# Calculated Poisson's ratio and lattice parameter c of crystals of space group Pm

The table below lists the Poisson's ratio and lattice parameter c of 13 crystals of space group Pm, all calculated at the r2SCAN level with VASP.

<table>
<tr><th>crystal</th><th>Poisson's ratio</th><th>c (Å)</th></tr>
<tr><td>Cd4Te2SeS</td><td>0.36</td><td>7.6956</td></tr>
<tr><td>In4AsP3</td><td>0.29</td><td>7.2779</td></tr>
<tr><td>AlInSbAs</td><td>0.27</td><td>7.5172</td></tr>
<tr><td>Al2In2SbAs3</td><td>0.27</td><td>8.4905</td></tr>
<tr><td>Al3GaSb3As</td><td>0.26</td><td>7.3837</td></tr>
<tr><td>GaAl3As4</td><td>0.25</td><td>6.9285</td></tr>
<tr><td>Al3GaAs2P2</td><td>0.25</td><td>7.8830</td></tr>
<tr><td>Al2Ga2Sb2AsP</td><td>0.25</td><td>7.1982</td></tr>
<tr><td>AlGa2BP2N2</td><td>0.24</td><td>5.8110</td></tr>
<tr><td>Si7Pb</td><td>0.23</td><td>6.8591</td></tr>
<tr><td>Si7Sn</td><td>0.22</td><td>6.8106</td></tr>
<tr><td>Si7Ge</td><td>0.21</td><td>6.6611</td></tr>
<tr><td>SiGe</td><td>0.21</td><td>6.7727</td></tr>
</table>

In the series Si7Ge 0.21, Si7Sn 0.22, Si7Pb 0.23, only one element changes, moving down a group of the periodic table, and the Poisson's ratio rises at each step. There is a general tendency for the Poisson's ratio to be higher in those crystals whose lattice parameter c is larger. Compare Al3GaAs2P2 with In4AsP3: the lattice parameter c is larger for Al3GaAs2P2 (7.8830 Å, against 7.2779 Å), whereas the Poisson's ratio is lower (0.25, against 0.29). If one separates the 4 crystals that contain silicon from the others, the mean Poisson's ratio is 0.22 in the first group and 0.27 in the second.